Below are calculated values of work function and mean nearest-neighbour distance for 16 films that contain germanium. All calculations used PBEsol in GPAW.

| crystal | crystal structure | film | work function (eV) | mean nearest-neighbour distance (Å) |
|---|---|---|---|---|
| Ge3Sn3Se4O8(010) | – | 7 Å, Se at the surface | 4.96 | 2.021 |
| Si4GeC(11-20) | P3m1 | 7.3 Å | 4.86 | 2.117 |
| Pt2SiGe(010) | Pmc2_1 | 6.0 Å | 4.84 | 2.374 |
| Si2Ge5C(11-20) | P3m1 | 5.6 Å | 4.76 | 2.236 |
| PtGe(001) | Pnma | 6.1 Å | 4.69 | 2.500 |
| TiSiGe(001) | P2/c | 6.3 Å | 4.66 | 2.462 |
| VGaGe2(11-20) | P3m1 | 4.1 Å | 4.45 | 2.476 |
| HfTa2Ge6(001) | C222 | 6.8 Å | 4.39 | 2.702 |
| HfGe2(001) | Cmcm | 9.4 Å | 4.29 | 2.639 |
| Si3GeSn6C2(010) | – | 8 Å, C at the surface | 4.21 | 2.227 |
| ZrPtGe(110) | half-Heusler | 6.5 Å | 4.12 | 2.582 |
| TaSiGe(001) | – | 8 Å, Ge at the surface | 4.11 | 2.650 |
| TiGe2(100) | Fddd | 3.8 Å | 4.06 | 2.522 |
| SrCu2Ge2(100) | I4/mmm | 6.3 Å | 3.94 | 2.562 |
| Li2ZnGe(110) | F-43m | 10.8 Å | 3.35 | 2.574 |
| Ba5Ca2Mg3Ge5(100) | – | 12 Å, Ca at the surface | 2.57 | 2.949 |

Crystals with a larger work function mostly have a smaller mean nearest-neighbour distance. The tendency does not hold for PtGe(001) and Si3GeSn6C2(010). Although PtGe(001) has the larger work function, 4.69 eV against 4.21 eV, its mean nearest-neighbour distance of 2.500 Å is larger than the 2.227 Å of Si3GeSn6C2(010).